## Crystals of space group P422: computed transverse speed of sound, lattice parameter c and bulk modulus

The table below lists transverse speed of sound, lattice parameter c and bulk modulus for 12 crystals of space group P422, all calculated with PET-OMat-S in UPET.

```
crystal	transverse speed of sound (km/s)	c (Å)	bulk modulus (GPa)
Ta8NiPt3	2.340	5.121	223.7
ZrHfGe2O8	3.268	4.732	219.9
Ta8Co3Ni	2.136	4.952	210.0
Nb8Ni2SiSb	2.961	5.220	172.1
Hf8AlGe3	2.634	5.309	127.4
Hf8Al3Ge	2.363	5.306	114.2
Mn2In8CuAu	1.460	5.458	70.8
NiPtRh2Pb8	1.268	5.821	69.7
In8CoCuPd2	1.420	5.637	68.4
In8Ni2AgAu	1.245	5.478	65.6
TaNbSe8	2.254	6.308	50.7
TaNbTe8	1.284	6.655	27.4
```

Sorting by bulk modulus mostly sorts by transverse speed of sound as well: crystals with a higher bulk modulus generally show a higher transverse speed of sound. Ta8NiPt3 and Nb8Ni2SiSb are a case where it does not hold. Ta8NiPt3 has 223.7 GPa for bulk modulus and Nb8Ni2SiSb has 172.1 GPa, yet the transverse speed of sound of Ta8NiPt3 is lower, at 2.340 km/s against 2.961 km/s. Likewise, Ta8Co3Ni has a higher bulk modulus than Hf8Al3Ge (210.0 GPa against 114.2 GPa), but a transverse speed of sound that is lower (2.136 km/s against 2.363 km/s). Of all the crystals listed, ZrHfGe2O8 has the highest transverse speed of sound (3.268 km/s) and In8Ni2AgAu the lowest (1.245 km/s).